Computed work function and density of states near the Fermi level for films that contain calcium

The table below collects the work function and density of states near the Fermi level for 7 films that contain calcium, computed with r2SCAN in the unnamed plane-wave code. Just so it's clear where the structures come from, they had been relaxed with PBE beforehand, not with the method used for these values.

```
crystal           crystal structure                    film  work function (eV)  DOS within 0.2 eV of the Fermi level (states/eV per atom)
CaGa2(11-20)               P6_3/mmc                   9.0 Å                3.87                                                      0.627
Ca3Cu2Cl2O4(101)             I4/mmm                   3.8 Å                5.27                                                      0.289
CaSi2(11-20)                   R-3m                   9.7 Å                3.71                                                      0.314
BaCaGa4P4(11-20)              P-3m1                   5.9 Å                3.98                                                      0.351
CaEuSb4(010)                      –  9 Å, Eu at the surface                3.70                                                      0.565
SrCa5(100)                     C2/m                   9.7 Å                2.96                                                      1.442
CaMgSb4(010)                      –  9 Å, Mg at the surface                4.29                                                      0.399
```

As a rough rule in this table, a higher density of states near the Fermi level goes along with a smaller work function, with some exceptions. Take CaMgSb4(010) and CaSi2(11-20), though. The density of states near the Fermi level of CaMgSb4(010) is higher, 0.399 states/eV per atom to 0.314 states/eV per atom, but its work function, at 4.29 eV, is larger than the 3.71 eV of CaSi2(11-20). If we look down the density of states near the Fermi level column, SrCa5(100) has the highest density of states near the Fermi level, 1.442 states/eV per atom, while Ca3Cu2Cl2O4(101) has the lowest density of states near the Fermi level, 0.289 states/eV per atom.